Calculated density and volume per atom of crystals of space group P6_3mc

In this experiment the density and volume per atom of 19 crystals of space group P6_3mc were computed with PBEsol, and VASP 6.6.1 was used for all runs. The table collects the results.

```
crystal  density (g/cm³)  volume per atom (Å³)
LiH                  0.8                   8.8
LiCl                 1.7                  20.1
KF                   1.9                  24.9
MgS                  2.1                  22.5
C                    2.2                   9.2
KBr                  2.3                  42.5
CsH                  2.8                  39.7
MgO                  2.8                  11.9
SiC                  3.2                  10.3
MgSe                 3.3                  26.2
BN                   3.5                   5.9
TiO2                 3.6                  12.2
NaFeN                4.1                  12.4
ZnS                  4.2                  19.2
CdSe                 5.6                  28.3
GaN                  6.1                  11.3
PbS                  7.6                  26.2
BBi                  9.0                  20.2
HfCuSn              11.2                  17.9
```

In these data the volume per atom does not follow the density in any evident way. The density of a crystal follows from two numbers: the mean atomic mass in u and the volume per atom in Å³. Their ratio, multiplied by 1.6605, is the density in g/cm³.